The table lists 13 crystals that contain tin with their volume per atom, band gap and density, calculated with r2SCAN+rVV10 in VASP.

| crystal | volume per atom (Å³) | band gap (eV) | density (g/cm³) |
|---|---|---|---|
| Hf2SiSnO8 (Immm) | 11.08 | 2.77 | 7.89 |
| Si3SnO6 (R-3) | 12.77 | 1.35 | 3.89 |
| PbSnS2 (P3m1) | 31.32 | 0.87 | 5.17 |
| GeSnSe2S2 (P2/m) | 23.24 | 0.58 | 4.92 |
| PtSnSe4 (P2/m) | 23.83 | 0.51 | 7.31 |
| TiSn2Se3S3 (Cm) | 23.71 | 0.28 | 4.81 |
| MoSnS4 (P-6m2) | 20.17 | 0.24 | 4.70 |
| GeSnBr2O2 (P4mm) | 18.09 | 0.00 | 5.86 |
| Sn4Te2Se3O3 (Pm) | 23.98 | 0.00 | 5.86 |
| Nb3Sn (Pm-3n) | 18.76 | 0.00 | 8.79 |
| SiSn2C (P-6m2) | 25.13 | 0.00 | 4.58 |
| Ti3SnS8 (P-3m1) | 20.29 | 0.00 | 3.54 |
| Si2Ge2SnC (P3m1) | 18.24 | 0.00 | 5.04 |

No tendency linking the band gap to the volume per atom can be made out from these values. Mean band gap: 1.03 eV for the 4 crystals that contain oxygen, 0.28 eV for all others. Whether each of these crystals can actually be made is not established by such calculations, and some are known only on paper.